For 18 crystals that contain tungsten, the table gives the shear modulus, maximum zone-centre phonon frequency without LO shift and volume per atom as calculated with MACE-MPA-0 using MACE 0.3.16. The mean atomic mass is derived from the formula alone.

| crystal | structure | shear modulus (GPa) | mean atomic mass (u) | max. phonon at Γ, no LO shift (cm⁻¹) | volume per atom (Å³) |
|---|---|---|---|---|---|
| Cr3W4 | C2/m | 124 | 127.34 | 262.9 | 14.4 |
| NbW2Mo2 | C2/m | 120 | 130.50 | 244.7 | 16.3 |
| TiNbCo8W2 | R3m | 89 | 81.66 | 353.6 | 12.4 |
| ZrWN2 | P-3m1 | 108 | 75.77 | 449.6 | 11.2 |
| WMoSi2Ge2 | P4/mmm | 153 | 80.20 | 377.9 | 14.5 |
| W3MoC4 | Amm2 | 227 | 86.94 | 636.8 | 10.3 |
| TiNbW3N5 | P3m1 | 181 | 76.23 | 575.9 | 10.0 |
| TaRuWMo | F-43m | 95 | 140.45 | 214.0 | 15.9 |
| Cr3WO8 | Pm | 58 | 38.98 | 675.9 | 11.5 |
| TaAlWC | R3m | 56 | 100.95 | 513.1 | 14.2 |
| MnW | CsCl type | 73 | 119.39 | 134.1 | 13.3 |
| Fe3Co3PtW | P-4m2 | 79 | 90.41 | 218.0 | 12.3 |
| TaNbW2 | P2/m | 93 | 160.38 | 224.0 | 17.0 |
| ZrWSi2 | Pmc2_1 | 57 | 82.81 | 375.1 | 15.8 |
| WMo2N3 | P-6m2 | 216 | 69.63 | 643.4 | 9.9 |
| Nb3Pt4WSi4 | Pm | 83 | 112.93 | 379.6 | 15.0 |
| WMoSi4 | C2/m | 188 | 65.36 | 400.0 | 13.5 |
| AlGaW4C2 | P-6m2 | 93 | 107.01 | 396.3 | 13.2 |

TaNbW2 has the largest volume per atom in the table (17.0 Å³). The smallest belongs to WMo2N3 (9.9 Å³). Where the mean atomic mass is higher, the volume per atom is usually larger as well. One exception is W3MoC4. It has a higher mean atomic mass than WMoSi4, 86.94 u against 65.36 u, but a smaller volume per atom, 10.3 Å³ against 13.5 Å³. A further exception: MnW has a higher mean atomic mass than ZrWSi2 (119.39 u against 82.81 u), while the volume per atom of MnW (13.3 Å³) is smaller than that of ZrWSi2 (15.8 Å³). The mean atomic mass hardly separates TiNbCo8W2 from ZrWSi2 (81.66 u against 82.81 u), while the volume per atom does (12.4 Å³ against 15.8 Å³). Averaged over the 3 crystals that contain nitrogen, the volume per atom is 10.4 Å³, against 14.0 Å³ for the rest.